Each row holds one of 10 crystals that contain yttrium. The columns give the band gap, formation energy and volume per atom, calculated with LDA in CP2K 2026.2.

| crystal | structure | band gap (eV) | formation energy (eV/atom) | volume per atom (Å³) |
|---|---|---|---|---|
| YInCu2 | Heusler | 0.00 | -0.3979 | 16.918 |
| YInP2 | P4/mmm | 0.00 | -0.7867 | 21.169 |
| YAl2Ga2InN6 | C2 | 1.57 | -1.1019 | 12.367 |
| Y2ScGaN4 | P4mm | 0.19 | -1.6534 | 12.286 |
| LaYN2 | P4/mmm | 0.00 | -1.7601 | 16.071 |
| YSc3AlN5 | R3m | 0.00 | -2.1122 | 10.919 |
| YH3O3 | P6_3/m | 3.96 | -2.3000 | 8.029 |
| Y2ScCu3O6 | C2/m | 2.49 | -2.6070 | 13.820 |
| YScP2O8 | I-4m2 | 4.39 | -3.2849 | 10.842 |
| YAlO3 | R-3c | 5.09 | -3.7091 | 9.723 |

Among these crystals, the volume per atom is largest for YInP2 (21.169 Å³). It is smallest for YH3O3 (8.029 Å³). As a rule, a larger volume per atom comes with a smaller band gap. The trend is clear but not strict. Y2ScCu3O6 and YSc3AlN5 go against this tendency. Y2ScCu3O6 has the larger volume per atom of the two (13.820 Å³ against 10.919 Å³). Yet its band gap is larger (2.49 eV against 0.00 eV).